### Density, formation energy and volume per atom of crystals that contain hydrogen

The following table gives the density, formation energy and volume per atom of 11 crystals that contain hydrogen, as calculated with r2SCAN+D3(BJ) in the unnamed plane-wave code. Values of the mean atomic mass were taken from the chemical formula and did not come from the calculations.

| crystal | structure | density (g/cm³) | formation energy (eV/atom) | mean atomic mass (u) | volume per atom (Å³) |
|---|---|---|---|---|---|
| H16C11S2 | P-1 | 1.38 | −0.118 | 7 | 8.79 |
| MgAl2H8 | P-3m1 | 1.08 | −0.075 | 8 | 12.11 |
| H8C13S | P2/c | 1.45 | −0.022 | 9 | 10.19 |
| H3C4S | P2_1/c | 1.51 | 0.007 | 10 | 11.43 |
| H7C14BrN2 | P-1 | 1.82 | 0.038 | 12 | 10.78 |
| H6SeC8 | P2_1 | 1.86 | −0.013 | 12 | 10.75 |
| CuH12C4N20Cl2 | P4nc | 2.03 | −0.059 | 12 | 9.94 |
| H2C8SNF3 | P-1 | 1.90 | −0.379 | 13 | 11.73 |
| TeH5C5N3 | P-1 | 2.30 | 0.063 | 17 | 12.12 |
| ZnH10C10Br4N2 | P2_1/c | 2.47 | −0.308 | 20 | 13.54 |
| NaZr2HO5 | Cm | 4.15 | −2.868 | 32 | 12.73 |

Of the crystals in the table, NaZr2HO5 had the highest density, at 4.15 g/cm³, and MgAl2H8 the lowest, at 1.08 g/cm³. In most cases, a higher density was accompanied by a higher mean atomic mass. This did not hold for H16C11S2 and MgAl2H8. The density of H16C11S2, 1.38 g/cm³, exceeded that of MgAl2H8, 1.08 g/cm³, but the mean atomic mass of H16C11S2 was lower, at 7 u against 8 u. The heavier atoms of MgAl2H8 were outweighed by the space they occupied, 12.11 Å³ per atom against 8.79 Å³ for H16C11S2, and this made MgAl2H8 the less dense crystal.